### Table of band gap, maximum zone-centre phonon frequency without LO shift and minimum optical phonon frequency for crystals that contain hydrogen

This table gathers calculated band gap, maximum zone-centre phonon frequency without LO shift and minimum optical phonon frequency for 11 crystals that contain hydrogen. The calculations were done in VASP with PBEsol.

| crystal | structure | band gap (eV) | max. phonon at Γ, no LO shift (cm⁻¹) | min. optical phonon at Γ (cm⁻¹) |
|---|---|---|---|---|
| KV2HO6 | R3 | 2.2 | 1218.54 | -1450 |
| PbH2 | rutile | 0.0 | 1068.25 | -447 |
| RbCdHCO3 | P-6m2 | 0.9 | 1434.52 | -230 |
| ScBiH6 | Fm-3m | 1.6 | 1658.06 | -95 |
| K2HBrO | P2_1/m | 3.6 | 3643.28 | 44 |
| BaHCl | P6_3/mmc | 2.9 | 910.78 | 70 |
| SrHCl | P6_3/mmc | 3.4 | 1024.37 | 83 |
| SrIn2H2 | P-3m1 | 0.0 | 1196.81 | 84 |
| CaHCl | P6_3/mmc | 3.4 | 1090.65 | 119 |
| LiZnH2 | P4/mmm | 0.0 | 1329.19 | 152 |
| VSnH | P-6m2 | 0.0 | 1172.88 | 193 |

Knowing the maximum zone-centre phonon frequency without LO shift of a crystal here tells us little about its minimum optical phonon frequency. As is usual for PBEsol, the calculated band gaps are expected to be somewhat smaller than measured ones. In the table, a negative phonon frequency stands for an imaginary one. An imaginary frequency means that the structure is not stable in this form.